Point defects in crystals that contain silicon compared by defect formation energy, density of states near the Fermi level and outward shift of the neighbours

Each row is one of 8 point defects in crystals that contain silicon, with its calculated defect formation energy, density of states near the Fermi level and outward shift of the neighbours. The method was r2SCAN+rVV10, and the program was the unnamed code.

```
crystal,crystal structure,defect,defect formation energy (eV),DOS within 0.4 eV of the Fermi level (states/eV per atom),mean outward shift of neighbours (Å)
Si3Ge4Sn,P3m1,"Si vacancy (site 3 of 3), cell of 31 atoms",2.8,0.16,-0.1
YIr2Si2,I4/mmm,"Si-on-Ir antisite, cell of 25 atoms",2.7,0.32,0.1
NiPtSi2,Pmc2_1,"Pt-on-Ni antisite, cell of 32 atoms",-0.3,0.25,0.1
CoCuSi4,R-3m,"Cu-on-Si antisite (10-fold site), cell of 24 atoms",0.5,0.28,0.0
Ti3Co3SiGe2,P-6,"Ge vacancy (next to 3 Co and 6 Ti), cell of 26 atoms",3.2,0.61,-0.2
Zr2V2SiGe,P4mm,"Ge-on-Zr antisite (5-fold site), cell of 24 atoms",3.8,0.53,0.0
ThCoSi3,I4mm,"Co vacancy, cell of 24 atoms",2.9,0.37,0.0
Si4C,C2/m,"C-on-Si antisite (site 2 of 4), cell of 30 atoms",-1.2,0.07,-0.3
```

Where the defect formation energy is higher, the density of states near the Fermi level is mostly higher too. The Si vacancy in Si3Ge4Sn breaks the tendency. With 2.8 eV, its defect formation energy is higher than the 0.5 eV of the Cu-on-Si antisite in CoCuSi4. Its density of states near the Fermi level of 0.16 states/eV per atom is lower than the 0.28 states/eV per atom of the Cu-on-Si antisite in CoCuSi4.

Split the table. The 3 crystals that contain germanium average 0.43 states/eV per atom in density of states near the Fermi level, the remaining ones 0.26 states/eV per atom. The density of states near the Fermi level ranges from 0.07 states/eV per atom for the C-on-Si antisite in Si4C to 0.61 states/eV per atom for the Ge vacancy in Ti3Co3SiGe2. All defects here carry no charge. Energies refer to atoms exchanged with the pure elements.